# Net spin moments per atom of crystals that contain oxygen

For 11 crystals that contain oxygen I calculated the net spin moments per atom with PBEsol, using ABINIT, and collected the results below. Mean atomic mass is listed for reference. It follows from the formula.

<table>
<tr><th>crystal</th><th>structure</th><th>net moment per atom (μB)</th><th>mean atomic mass (u)</th></tr>
<tr><td>TiAl3O6</td><td>R3</td><td>0.100</td><td>22.5</td></tr>
<tr><td>Li3NbV3O8</td><td>C2/m</td><td>0.120</td><td>26.3</td></tr>
<tr><td>Li4TaCo3O8</td><td>R-3m</td><td>0.625</td><td>32.1</td></tr>
<tr><td>NbVO4</td><td>Cm</td><td>0.288</td><td>34.6</td></tr>
<tr><td>NbVO4</td><td>Pmn2_1</td><td>0.318</td><td>34.6</td></tr>
<tr><td>GaFeO3</td><td>R3c</td><td>1.000</td><td>34.7</td></tr>
<tr><td>BaMoP2O8</td><td>C2/m</td><td>0.167</td><td>35.3</td></tr>
<tr><td>CaRuO3</td><td>Pnma</td><td>0.255</td><td>37.8</td></tr>
<tr><td>CePO4</td><td>P6_222</td><td>0.167</td><td>39.2</td></tr>
<tr><td>TaFeSn2O6</td><td>Fm-3m</td><td>0.499</td><td>57.0</td></tr>
<tr><td>LaCeO3</td><td>P3m1</td><td>0.200</td><td>65.4</td></tr>
</table>

The largest net spin moment per atom belongs to GaFeO3 (1.000 μB), the smallest to TiAl3O6 (0.100 μB). Mean atomic mass and net spin moment per atom don't follow each other in any obvious way here. The mean atomic mass hardly differs between NbVO4 (Cm) (34.6 u) and GaFeO3 (34.7 u), yet the net spin moment per atom does: 0.288 μB against 1.000 μB.